This table lists minimum direct gap and formation energy for 9 crystals of space group P2/m, all calculated with PBE in VASP.

| crystal | minimum direct gap (eV) | formation energy (eV/atom) |
|---|---|---|
| HfTi3O8 | 1.961 | −3.143 |
| Mg3CdO4 | 1.814 | −2.219 |
| HfGe3O8 | 1.294 | −2.053 |
| Y4AsClO4 | 1.256 | −3.005 |
| TaVO5 | 1.027 | −2.466 |
| GaHgS2Cl | 0.910 | −0.319 |
| Li6LaYP4 | 0.858 | −1.030 |
| ZnSnPb6Te8 | 0.625 | −0.345 |
| ZnCdPb6Se8 | 0.476 | −0.517 |

The highest formation energy in the table belongs to GaHgS2Cl, at −0.319 eV/atom, and the lowest to HfTi3O8, at −3.143 eV/atom. Formation energy and minimum direct gap mostly pull in opposite directions in this table. Mg3CdO4 and Y4AsClO4 don't follow the trend. The formation energy of Mg3CdO4 is −2.219 eV/atom, that of Y4AsClO4 −3.005 eV/atom, yet Mg3CdO4 has the larger minimum direct gap: 1.814 eV against 1.256 eV. If you split off the 5 crystals that contain oxygen, their average formation energy is −2.577 eV/atom, compared with −0.553 eV/atom for the others.